Density of states near the Fermi level and formation energy across crystals that contain aluminium

We calculate the density of states near the Fermi level and formation energy of 8 crystals that contain aluminium with PBEsol in GPAW 26.7.0 and collect the values in the table below. We obtain the mean atomic mass from the formula, not from the calculations.

```
crystal,structure,DOS within 0.2 eV of the Fermi level (states/eV per atom),mean atomic mass (u),formation energy (eV/atom)
AlCo2Si2,P-3m1,0.291,40.20,-0.60
NbAl6W,C2/m,0.418,54.83,-0.26
SrAl2InAs,P3m1,0.401,66.27,-0.28
Al2CuIr,P6_3mc,0.404,77.43,-0.51
AlCo2W,P4/mmm,0.459,82.17,-0.32
Ta2AlC,R-3m,0.647,100.22,-0.46
LuAlNiRe,F-43m,0.804,111.71,-0.03
Hf2AlCu,P3m1,0.609,111.88,-0.03
```

Of all entries, LuAlNiRe reaches the highest density of states near the Fermi level (0.804 states/eV per atom), while AlCo2Si2 stays at the lowest (0.291 states/eV per atom). In most pairs of crystals, the one with the higher density of states near the Fermi level also has the higher mean atomic mass. NbAl6W and SrAl2InAs go against this tendency: NbAl6W has the higher density of states near the Fermi level (0.418 states/eV per atom against 0.401 states/eV per atom), yet its mean atomic mass is lower (54.83 u against 66.27 u).